What follows is a table of 7 crystals with the rock-salt structure that contain phosphorus with their formation energy, lattice parameter a and density of states near the Fermi level, each value calculated with r2SCAN in GPAW 26.7.0.

\begin{tabular}{lrrr}
\hline
crystal & formation energy (eV/atom) & a (Å) & DOS within 0.2 eV of the Fermi level (states/eV per atom) \\
\hline
YP & -1.9070 & 5.679 & 0.07 \\
TaP & -0.4881 & 5.049 & 0.67 \\
AlP & -0.3820 & 5.053 & 0.29 \\
InP & -0.1130 & 5.495 & 0.49 \\
GaP & -0.0372 & 5.131 & 0.52 \\
WP & 0.4243 & 4.947 & 0.97 \\
BP & 0.7305 & 4.327 & 0.36 \\
\hline
\end{tabular}

No crystal in the table has a formation energy above that of BP, which is 0.7305 eV/atom, or below that of YP, which is -1.9070 eV/atom. The formation energy and the lattice parameter a broadly run against each other here, so that a higher formation energy usually comes with a smaller lattice parameter a. Not every pair fits, though. InP has a formation energy of -0.1130 eV/atom and TaP one of -0.4881 eV/atom, so InP is the one with the higher formation energy, and still its lattice parameter a of 5.495 Å is larger than the 5.049 Å of TaP. Stepping down the group for the one element that changes does not move the formation energy consistently either way, as the series BP 0.7305 eV/atom, AlP -0.3820 eV/atom, GaP -0.0372 eV/atom, InP -0.1130 eV/atom shows.